## Substitution energy, maximum gap near the Fermi level and change in volume per atom of germanium-doped crystals: calculated values

This table gathers substitution energy, maximum gap near the Fermi level and change in volume per atom for 11 germanium-doped crystals. All of them came from PBEsol calculations run in GPAW.

```
crystal    crystal structure                                                                defect  substitution energy (eV)  max. gap near the Fermi level (eV)  change in volume (%)
Ga2HgTe4                 I-4                                            Ge-doped, cell of 35 atoms                       1.1                                0.49                  0.35
Al4AsP3                  R3m                                            Ge-doped, cell of 32 atoms                       1.8                                0.57                  0.21
Al3NO3                  R-3m                                            Ge-doped, cell of 28 atoms                       8.7                                0.60                  7.54
MgSiAs2                I-42d                                            Ge-doped, cell of 32 atoms                       1.5                                0.62                  0.46
MgZnAl4S8              F-43m                                            Ge-doped, cell of 28 atoms                       2.5                                0.74                  0.97
KAlTe2                I4/mcm     Ge-doped, −2% biaxial strain in the (001) plane, cell of 32 atoms                       1.5                                0.80                  0.36
LiGaTe2                I-42d                                            Ge-doped, cell of 40 atoms                       1.4                                0.84                  0.63
Al2AsP                   R3m  Ge-doped, +1.2% biaxial strain in the (0001) plane, cell of 28 atoms                       2.0                                1.07                  0.64
Al3As2P                I-4m2                                            Ge-doped, cell of 30 atoms                       1.8                                1.32                  0.26
Li3BS3                  Pnma                                            Ge-doped, cell of 28 atoms                       1.2                                1.51                  0.99
AlBN2                  P-4m2     Ge-doped, −1% biaxial strain in the (001) plane, cell of 32 atoms                       4.2                                3.00                  0.10
```

- At one end of the range was Ge-doped Al3NO3, with a substitution energy of 8.7 eV. At the other was Ge-doped Ga2HgTe4, with 1.1 eV.
- In this table, the maximum gap near the Fermi level and the substitution energy showed no clear relation to each other.
- The mean substitution energy was 3.2 eV for the 7 crystals that contain aluminium and 1.3 eV for the remainder.

Here the defects were neutral. Atoms added or removed were exchanged with the pure elements, and the energies reflect that.